### Calculated Debye temperature, Young's modulus and volume per atom of crystals that contain molybdenum

The following table holds the Debye temperature, Young's modulus and volume per atom of 8 crystals that contain molybdenum. All values come from calculations with PBEsol in Quantum ESPRESSO 7.5.

\begin{tabular}{lrrr}
\hline
crystal & elastic Debye temperature (K) & Young's modulus (GPa) & volume per atom (Å³) \\
\hline
Ti2MoB6 (R-3m) & 1073.58 & 582.36 & 8.4 \\
W2MoN3 (P-6m2) & 535.50 & 446.74 & 10.0 \\
W2Mo (I4/mmm) & 397.84 & 381.78 & 15.6 \\
MoP (WC type) & 606.01 & 365.56 & 14.1 \\
CrMo (CsCl type) & 506.52 & 314.78 & 13.3 \\
NbMo3 (Fm-3m) & 444.46 & 294.26 & 15.8 \\
MoN (wurtzite) & 407.09 & 165.03 & 11.5 \\
Ba2WMoO8 (I-4) & 275.11 & 66.85 & 16.5 \\
\hline
\end{tabular}

The table shows a tendency for the Debye temperature to decrease as the volume per atom increases. MoP departs from this tendency. Its volume per atom is larger than that of MoN (14.1 Å³ against 11.5 Å³), but its Debye temperature is higher (606.01 K against 407.09 K). Among the crystals, Ba2WMoO8 reaches the largest volume per atom with 16.5 Å³, while Ti2MoB6 shows the smallest volume per atom with 8.4 Å³.